Substitution energy and maximum atomic spin moment for a set of phosphorus-doped crystals that contain oxygen

HSE06 calculations in the unnamed plane-wave code give the substitution energy and maximum atomic spin moment of the 17 phosphorus-doped crystals that contain oxygen listed here.

| crystal | crystal structure | defect | substitution energy (eV) | max. spin moment of an atom (μB) |
|---|---|---|---|---|
| LiC2O2 | C2/m | P-doped, cell of 50 atoms | 0.898 | 0.125 |
| Cd5S4O | I-4m2 | P-doped, cell of 30 atoms | 2.663 | 0.444 |
| GeO2 | P4_12_12 | P-doped, cell of 24 atoms | 4.357 | 0.489 |
| AlAgO2 | Pna2_1 | P-doped, cell of 32 atoms | 4.980 | 0.295 |
| BaWO4 | I4_1/a | P-doped, cell of 24 atoms | 6.015 | 0.412 |
| Sr3V2O8 | R-3m | P-doped, cell of 52 atoms | 6.202 | 0.421 |
| YCuO2 | R-3m | P-doped, cell of 52 atoms | 6.334 | 0.279 |
| LiNbO3 | R-3 | P-doped, cell of 40 atoms | 6.386 | 0.448 |
| CaMoO4 | I4_1/a | P-doped, cell of 24 atoms | 6.396 | 0.399 |
| Ba2LaNbO6 | C2/m | P-doped, cell of 40 atoms | 6.536 | 0.506 |
| Ca2Ga2O5 | Ima2 | P-doped, cell of 36 atoms | 6.905 | 0.380 |
| Ti4Bi2O11 | C2/m | P-doped, cell of 34 atoms | 6.924 | 0.279 |
| SrCa4O5 | C2/m | P-doped, cell of 30 atoms | 7.091 | 0.565 |
| MgMoO4 | C2/m | P-doped, cell of 48 atoms | 7.346 | 0.412 |
| MgTi2O5 | Cmcm | P-doped, cell of 48 atoms | 7.976 | 0.464 |
| Sc2O3 | C2/m | P-doped, cell of 45 atoms | 8.079 | 0.426 |
| MgAl2O4 | Cmcm | P-doped, cell of 70 atoms | 9.749 | 0.408 |

No clear link between maximum atomic spin moment and substitution energy appears in these data. The substitution energy ranges from 0.898 eV for P-doped LiC2O2 to 9.749 eV for P-doped MgAl2O4.

Only neutral defects are considered, and atoms added or removed are exchanged with the pure elements.